**Table: minimum direct gap and refractive index of crystals of two elements**

For 6 crystals of two elements, the minimum direct gap and refractive index were calculated with PBEsol using Quantum ESPRESSO. The results are tabulated below. The crystal structures had been relaxed with LDA before these calculations. Unlike the other columns, the mean atomic mass followed directly from the formula.

```json
[
  {"crystal": "MgO", "structure": "zinc blende", "minimum direct gap (eV)": 3.70, "long-wavelength refractive index": 1.75, "mean atomic mass (u)": 20.15},
  {"crystal": "SiO2", "structure": "rutile", "minimum direct gap (eV)": 5.66, "long-wavelength refractive index": 1.86, "mean atomic mass (u)": 20.03},
  {"crystal": "GeO2", "structure": "rutile", "minimum direct gap (eV)": 1.90, "long-wavelength refractive index": 2.09, "mean atomic mass (u)": 34.88},
  {"crystal": "HfO2", "structure": "rutile", "minimum direct gap (eV)": 4.08, "long-wavelength refractive index": 2.15, "mean atomic mass (u)": 70.16},
  {"crystal": "MgTe", "structure": "zinc blende", "minimum direct gap (eV)": 2.45, "long-wavelength refractive index": 2.37, "mean atomic mass (u)": 75.95},
  {"crystal": "ZnS", "structure": "zinc blende", "minimum direct gap (eV)": 2.21, "long-wavelength refractive index": 2.47, "mean atomic mass (u)": 48.72}
]
```

The table showed a tendency for the mean atomic mass to be higher in crystals whose refractive index was higher. Against this tendency, the mean atomic mass of SiO2 (20.03 u) was lower than that of MgO (20.15 u), even though SiO2 had the higher refractive index (1.86 against 1.75). The refractive index was highest for ZnS (2.47) and lowest for MgO (1.75).